**Computed refractive index at 193 nm, band gap and reflectance at 589 nm for crystals that contain selenium**

The following table gives the refractive index at 193 nm, band gap and reflectance at 589 nm for 10 crystals that contain selenium. Every entry is the result of an r2SCAN calculation performed with VASP.

```
crystal	structure	refractive index at 193 nm	band gap (eV)	reflectance at 589 nm (%)
Mg3ZnSe2S2	Pm	2.562	2.92	15
CuSeCN	P6_3mc	1.744	2.17	17
Al2TeSeS	Cc	2.182	3.03	19
AlCuSe2	P6_3/mmc	2.463	1.30	26
Zn3PbSe4	Pm-3m	1.182	0.00	47
ZnCdW2Se8	P2	1.844	0.00	52
ZnWSe4	Pnc2	1.874	0.00	53
HgSnSe	Cmme	0.928	0.00	54
CdSnSe	Cmme	0.665	0.00	58
Cu4TeSe5	I4/m	1.229	0.00	61
```

Of the crystals in the table, Cu4TeSe5 has the highest reflectance at 589 nm, 61 %, and Mg3ZnSe2S2 the lowest, 15 %. On the whole, crystals with a higher reflectance at 589 nm have a smaller band gap, although there are exceptions. I note an exception in Al2TeSeS and Mg3ZnSe2S2. Although Al2TeSeS has a higher reflectance at 589 nm (19 %) than Mg3ZnSe2S2 (15 %), its band gap of 3.03 eV is larger than the 2.92 eV found for Mg3ZnSe2S2.